### Volume per atom and formation energy for a set of crystals of space group R-3m that contain selenium

For 7 crystals of space group R-3m that contain selenium, I calculated the volume per atom and formation energy with PET-OMAD-S in UPET 0.3.1. The results are in the table below.

| crystal | volume per atom (Å³) | formation energy (eV/atom) |
|---|---|---|
| Mg2SeS | 18.76 | -1.37 |
| HfSnSe4 | 23.61 | -0.63 |
| Pb4SeS3 | 26.38 | -0.54 |
| Cd2SeS | 21.03 | -0.50 |
| Sn4SeS3 | 24.26 | -0.46 |
| Sn2TeSe | 28.58 | -0.37 |
| Bi4Se3 | 29.55 | -0.27 |

The largest volume per atom belongs to Bi4Se3 (29.55 Å³), and the smallest volume per atom to Mg2SeS (18.76 Å³). There is a general tendency for the volume per atom to be larger where the formation energy is higher. This does not hold for Cd2SeS and HfSnSe4. The formation energy of Cd2SeS is higher, at -0.50 eV/atom against -0.63 eV/atom, but its volume per atom is smaller, at 21.03 Å³ against 23.61 Å³.